For 12 crystals that contain gold I ran rev-vdW-DF2 calculations in VASP. The table shows the resulting mean nearest-neighbour distance and formation energy. I didn't compute the mean atomic mass. It is simply worked out from the formula. I should add that a calculation like this does not show whether all of these crystals can be made, and some exist only on paper.

\begin{tabular}{lrrrr}
\hline
crystal & structure & mean nearest-neighbour distance (Å) & mean atomic mass (u) & formation energy (eV/atom) \\
\hline
AuBNCl & P3m1 & 1.756 & 64 & 0.633 \\
AuBiH4 & Cmmm & 1.871 & 68 & 0.478 \\
InAuH4 & Cmmm & 1.695 & 53 & 0.342 \\
InAuSi & I4mm & 2.827 & 113 & 0.190 \\
AgAu3S8 & Amm2 & 2.353 & 80 & 0.036 \\
Au3AsSeS2 & Cm & 2.364 & 116 & 0.009 \\
Nb3Au & Cmmm & 2.804 & 119 & -0.103 \\
InAgAu2 & Pmm2 & 2.902 & 154 & -0.116 \\
YAuH4 & Cmmm & 1.787 & 48 & -0.170 \\
AuI3 & P2\_1/c & 2.667 & 144 & -0.337 \\
TlAuI4 & P2\_1/c & 2.803 & 151 & -0.515 \\
Lu2Au2GeSn & P3m1 & 2.788 & 156 & -0.739 \\
\hline
\end{tabular}

Of all the entries, AuBNCl comes out with the highest formation energy (0.633 eV/atom), while the lowest formation energy belongs to Lu2Au2GeSn (-0.739 eV/atom). Crystals with a higher formation energy mostly have a lower mean atomic mass, though not in every case. I'd point to InAuSi and YAuH4 as one exception. The formation energy is 0.190 eV/atom for InAuSi and -0.170 eV/atom for YAuH4, while the mean atomic mass is 113 u for InAuSi and 48 u for YAuH4, so the mean atomic mass of InAuSi is higher despite its higher formation energy.